Listed below are 10 point defects in crystals that contain iridium together with their change in volume per atom and distance to the site's neighbours. These quantities were computed at the PBE level, and CP2K was used for all calculations.

| crystal | crystal structure | defect | change in volume (%) | mean distance to neighbours (Å) |
|---|---|---|---|---|
| Pt2Ir2Si3Ge | Pm | 16.7% As | 1.6 | 2.66 |
| Al2CoIr | P4/mmm | 25% Ga | 1.1 | 2.73 |
| NiIrAs | P4/nmm | 12.5% Cu | 0.8 | 2.64 |
| Ir5Sn7 | I4mm | 14.3% Sb | 0.4 | 3.05 |
| ZnIr2Si2 | P-3m1 | 25% Ge | 1.0 | 2.49 |
| SrIrP | P2_13 | 25% As | 2.7 | 2.44 |
| IrS2 | Pa-3 | Nb-doped, cell of 24 atoms | 1.5 | 2.45 |
| RhIrO4 | Pmn2_1 | 12.5% N | 0.2 | 1.93 |
| TiZnIr2 | Heusler | 25% W | 1.2 | 2.66 |
| Ti2PtIrSi4 | Pm | 25% Hf, +1.5% biaxial strain in the (100) plane | 1.7 | 2.85 |

The largest distance to the site's neighbours in the table is found for Ir5Sn7 with 14.3% Sb (3.05 Å), and the smallest for RhIrO4 with 12.5% N (1.93 Å). For the crystals in the table, the change in volume per atom gives no clear indication of the distance to the site's neighbours.